Minimum direct gap and effective hole mass of crystals that contain sulfur

Values of minimum direct gap and effective hole mass for 16 crystals that contain sulfur follow. They were calculated with r2SCAN+D4 in VASP. Before these calculations, each structure was relaxed with PBE+D3(BJ). Unlike the other columns, the mean atomic mass is taken from the formula.

| crystal | structure | mean atomic mass (u) | minimum direct gap (eV) | hole mass (mₑ) |
|---|---|---|---|---|
| Al2SeS | P-6m2 | 41.25 | 2.729 | 0.541 |
| Al2SeS | P6_3mc | 41.25 | 2.705 | 0.533 |
| InBi3Se3S3 | R3m | 107.49 | 0.742 | 0.499 |
| Al4Se3S | P3m1 | 47.11 | 2.744 | 0.490 |
| GaInS2 | R3m | 62.17 | 1.380 | 0.357 |
| Al8Te3Se3S2 | P3m1 | 56.23 | 1.758 | 0.334 |
| In4TeSeS2 | P3m1 | 91.25 | 0.434 | 0.327 |
| Al4TeSe2S | R3m | 53.19 | 1.910 | 0.318 |
| GaInSeS | Pm | 73.89 | 1.122 | 0.313 |
| Al4TeSeS2 | P3m1 | 47.33 | 1.662 | 0.309 |
| Ga3InSe3S | P3m1 | 74.12 | 1.111 | 0.301 |
| In4Se3S | Pmn2_1 | 91.03 | 0.891 | 0.238 |
| In6TeSe4S | Cm | 97.04 | 0.779 | 0.216 |
| Bi4Se5S | C2/m | 126.28 | 0.404 | 0.149 |
| BiSbTe2S | R3m | 123.60 | 0.685 | 0.135 |
| Sb4Te3S3 | Cm | 96.60 | 0.373 | 0.134 |

In most cases a crystal with a higher mean atomic mass has a smaller minimum direct gap. BiSbTe2S is an exception: its mean atomic mass is higher than that of Sb4Te3S3 (123.60 u against 96.60 u), yet its minimum direct gap is larger (0.685 eV against 0.373 eV). The mean minimum direct gap is 2.251 eV among the 6 crystals that contain aluminium and 0.792 eV among the others. Whether all of these crystals can be made does not follow from the calculations. Some are known only on paper.